## Surface energy and mean nearest-neighbour distance of films with (110) faces that contain silicon

Values of surface energy and mean nearest-neighbour distance for 15 films with (110) faces that contain silicon follow. They were calculated with PBEsol in Quantum ESPRESSO.

| crystal | crystal structure | film | surface energy (J/m²) | mean nearest-neighbour distance (Å) |
|---|---|---|---|---|
| Si2N2O(110) | Cmc2_1 | 4.7 Å | 1.887 | 1.637 |
| ZrSiO4(110) | F-43m | 11.7 Å | 1.444 | 1.674 |
| FeSi2(110) | fluorite | 5.7 Å | 1.769 | 2.274 |
| Ni2SiGe(110) | Pmc2_1 | 8.7 Å | 1.619 | 2.278 |
| VNiSi(110) | half-Heusler | 7.7 Å | 2.177 | 2.294 |
| Ti3Co2NiSi3(110) | Amm2 | 6.9 Å | 2.856 | 2.297 |
| CoNiSi2(110) | P4/mmm | 7.8 Å | 1.015 | 2.330 |
| TiFe2Si(110) | Heusler | 8.0 Å | 2.958 | 2.387 |
| NiRuSi2(110) | P4/mmm | 8.2 Å | 1.306 | 2.411 |
| RuMoSi(110) | half-Heusler | 8.1 Å | 2.687 | 2.411 |
| Si(110) | I4_1/amd | 16.9 Å | 1.363 | 2.455 |
| ZrTiSi4(110) | F222 | 6.4 Å | 2.245 | 2.496 |
| TiWSi2Ge2(110) | F222 | 8.2 Å | 2.125 | 2.522 |
| ZrPtSi(110) | half-Heusler | 10.7 Å | 2.193 | 2.546 |
| Mg2Si(110) | antifluorite | 6.7 Å | 0.948 | 2.701 |

These entries show no clear dependence of the surface energy on the mean nearest-neighbour distance. The mean nearest-neighbour distance ranges from 1.637 Å for Si2N2O(110) to 2.701 Å for Mg2Si(110).